Here are 17 films with (110) faces, each with its minimum direct gap and ionisation energy. None of these numbers is measured. They come from PBEsol calculations that I ran in SIESTA. The geometries were relaxed beforehand, using PBE.

| crystal | crystal structure | film | minimum direct gap (eV) | ionisation energy (eV) |
|---|---|---|---|---|
| GeSn(110) | zinc blende | 11.0 Å, H-capped | 0.35 | 4.404 |
| TlAs(110) | zinc blende | 6.7 Å | 0.42 | 4.662 |
| RuOsAs4(110) | P2/m | 5.3 Å | 0.47 | 4.556 |
| Ba3ZnP2S(110) | P4/mmm | 9.9 Å | 0.64 | 2.804 |
| Sc3In2N5(110) | I4/mmm | 9.2 Å | 0.64 | 4.112 |
| GaInN2(110) | I-42d | 5.1 Å | 0.69 | 5.133 |
| ScN(110) | rock salt | 6.4 Å | 1.06 | 3.296 |
| ScAlN2(110) | P4/mmm | 6.5 Å | 1.25 | 3.600 |
| MgGeP2(110) | I-42d | 4.1 Å | 1.37 | 5.518 |
| GaN(110) | zinc blende | 6.4 Å | 1.75 | 5.729 |
| GaP(110) | zinc blende | 11.7 Å | 1.75 | 5.187 |
| In2Si2O7(110) | C2/m | 5.2 Å | 1.82 | 7.142 |
| GaAs(110) | zinc blende | 4.1 Å | 1.84 | 5.198 |
| Ba2ZnMoO6(110) | Fm-3m | 11.6 Å | 1.88 | 5.175 |
| AlCuS2(110) | I-42d | 7.5 Å | 2.07 | 5.536 |
| NbBO4(110) | I4_1/amd | 8.9 Å | 2.55 | 7.736 |
| CsTlICl(110) | P4mm | 10.5 Å | 2.96 | 4.958 |

Crystals with a higher ionisation energy mostly turn out to have a larger minimum direct gap as well. GaN(110) and CsTlICl(110) break the pattern. With 5.729 eV, GaN(110) has the higher ionisation energy (against 4.958 eV for CsTlICl(110)), while its minimum direct gap of 1.75 eV is smaller than the 2.96 eV of CsTlICl(110).